# Crystals with the bcc structure: density and lattice parameter a

Each row is one of 9 crystals with the bcc structure, and the columns give its density and lattice parameter a as calculated with PET-OMAD-S using UPET.

```
crystal  density (g/cm³)  a (Å)
Ru                 12.23   3.02
Pd                 12.05   3.08
W                  19.44   3.16
Ti                  4.82   3.21
Zr                  6.96   3.52
In                  7.38   3.72
Tl                 11.91   3.85
Y                   4.73   3.97
K                   0.92   5.21
```

As a rule, the higher the density, the smaller the lattice parameter a, though not without exceptions. One pair that goes against it is Tl (density 11.91 g/cm³, lattice parameter a 3.85 Å) and Ti (density 4.82 g/cm³, lattice parameter a 3.21 Å). Tl has the higher density, yet its lattice parameter a is larger. The highest density in the table belongs to W (19.44 g/cm³), the lowest to K (0.92 g/cm³).